The mean nearest-neighbour distance and band gap of the 19 crystals that contain oxygen in the following table are calculated values, obtained with rev-vdW-DF2 as implemented in CP2K. The column of mean atomic masses is taken from the formulas and does not come from the calculations.

\begin{tabular}{lrrr}
\hline
crystal & mean nearest-neighbour distance (Å) & mean atomic mass (u) & band gap (eV) \\
\hline
SiO2 (P6\_422) & 1.6199 & 20.03 & 5.4 \\
LiGeBO4 (I-4) & 1.5999 & 22.05 & 4.6 \\
TiSi2O6 (C2) & 1.6527 & 22.23 & 4.3 \\
ZrHfO4 (Pmmn) & 2.0674 & 55.62 & 4.2 \\
ZrO2 (P4\_2/nmc) & 2.0907 & 41.07 & 4.0 \\
ZrHfO4 (Pc) & 2.0610 & 55.62 & 3.9 \\
Si2SnO6 (C2) & 1.6713 & 30.10 & 3.2 \\
Ba2ZrO4 (I4/mmm) & 2.2665 & 61.41 & 3.1 \\
Zr2HfTiO8 (C222) & 2.0180 & 44.73 & 2.9 \\
BaSrZrTiO6 (F-43m) & 2.1759 & 46.00 & 2.3 \\
Nb2O5 (Pmmn) & 1.8664 & 37.97 & 2.2 \\
CaSb2O6 (P-31m) & 2.0913 & 42.18 & 2.1 \\
CeZr3O8 (Amm2) & 2.1337 & 45.15 & 1.9 \\
TiO2 (rutile) & 1.9568 & 26.62 & 1.8 \\
LuGaO3 (R3m) & 2.0905 & 58.54 & 1.2 \\
GeSnO4 (Pnc2) & 1.9218 & 42.56 & 0.8 \\
GaInO3 (R3m) & 2.0616 & 46.51 & 0.2 \\
NiSO (R3m) & 2.0578 & 35.58 & 0.0 \\
SrGeO3 (cubic perovskite) & 2.0937 & 41.65 & 0.0 \\
\hline
\end{tabular}

In general, a higher mean atomic mass goes along with a larger mean nearest-neighbour distance in this set. The tendency does not hold for every pair. ZrHfO4 (Pc) has the higher mean atomic mass (55.62 u against 41.65 u for SrGeO3), yet its mean nearest-neighbour distance of 2.0610 Å is smaller than that of SrGeO3, at 2.0937 Å.

Zr2HfTiO8 and ZrO2 likewise depart from the tendency, since Zr2HfTiO8 has the higher mean atomic mass (44.73 u versus 41.07 u) while its mean nearest-neighbour distance of 2.0180 Å is smaller than the 2.0907 Å found for ZrO2. Among the entries, Ba2ZrO4 has the largest mean nearest-neighbour distance at 2.2665 Å, while LiGeBO4 has the smallest, at 1.5999 Å.